For 8 point defects in crystals that contain nickel I calculated change in volume per atom and distance to the site's neighbours with PBEsol. The runs were done in the unnamed code, and the results are in the table.

\begin{tabular}{lrrrr}
\hline
crystal & crystal structure & defect & change in volume (\%) & mean distance to neighbours (Å) \\
\hline
CoNi3Si8 & Cmmm & Fe-doped, cell of 24 atoms & -0.6 & 2.284 \\
In2Ni3Se2 & R-3m & Pt-doped, cell of 28 atoms & 1.5 & 2.429 \\
Ti3Ni13 & P-6m2 & 16.7\% V & -0.7 & 2.486 \\
Ni2SiGe & P2\_1/m & 12.5\% Co & -0.5 & 2.501 \\
NiMoP & P-62m & Co-doped, cell of 27 atoms & -0.1 & 2.553 \\
Ni4W & I4/m & Pt-doped, cell of 30 atoms & 1.6 & 2.578 \\
Co3Ni4Cu3 & P3m1 & 25\% Pd & 5.0 & 2.581 \\
ThNi2 & cubic Laves & Au-doped, cell of 24 atoms & 2.3 & 2.625 \\
\hline
\end{tabular}

In most cases, the crystal with the larger change in volume per atom also has the larger distance to the site's neighbours. Pt-doped In2Ni3Se2 goes against this: its change in volume per atom is larger than that of Ni2SiGe with 12.5% Co (1.5 % against -0.5 %), yet its distance to the site's neighbours is smaller (2.429 Å against 2.501 Å). Change in volume per atom ranges from -0.7 % for Ti3Ni13 with 16.7% V to 5.0 % for Co3Ni4Cu3 with 25% Pd.